This section reports calculated Grüneisen parameter, heat capacity at 300 K and Debye temperature for 16 crystals of two elements. All values were obtained with PET-OMAD-S as implemented in UPET 0.3.1.

```
crystal,Grüneisen parameter at 300 K,isobaric heat capacity at 300 K (J/(K·mol of atoms)),elastic Debye temperature (K)
RbI (CsCl type),1.701,26.44,123.54
SrHg (CsCl type),1.747,25.65,161.64
GaAs (NiAs type),1.238,24.58,170.86
Mg3Bi2 (P-3m1),1.298,24.40,182.77
TaV (CsCl type),1.685,24.16,192.38
Ag3Rh (Cu3Au type),2.563,24.93,237.97
HfS2 (Fd-3m),0.540,22.80,258.26
GaPt (P2_13),2.583,24.72,259.56
SrSi2 (P4_332),0.978,22.65,347.81
SiGe2 (I4_1/amd),0.553,22.22,369.58
V3Ir (Pm-3n),1.645,23.08,450.10
TaSi2 (I4/mmm),1.687,22.59,461.60
ScP (rock salt),1.664,22.42,522.74
V3Si (Pm-3n),1.627,22.42,542.59
RuP2 (Pnnm),1.037,20.99,582.03
SiC (Imm2),0.747,14.92,912.82
```

At the two ends of the range in Grüneisen parameter are HfS2, with 0.540, and GaPt, with 2.583. Crystals with a larger Grüneisen parameter tend to have a higher heat capacity at 300 K as well, although the relation is not strict.

The tendency does not hold for TaSi2 and GaAs: with 1.687 the Grüneisen parameter of TaSi2 is larger than the 1.238 of GaAs, while the heat capacity at 300 K of TaSi2, 22.59 J/(K·mol of atoms), is lower than that of GaAs, 24.58 J/(K·mol of atoms). The comparison of RuP2 with HfS2 gives a further counterexample. Here RuP2 has the larger Grüneisen parameter (1.037 versus 0.540), and its heat capacity at 300 K, at 20.99 J/(K·mol of atoms), is nevertheless lower than the value of 22.80 J/(K·mol of atoms) for HfS2.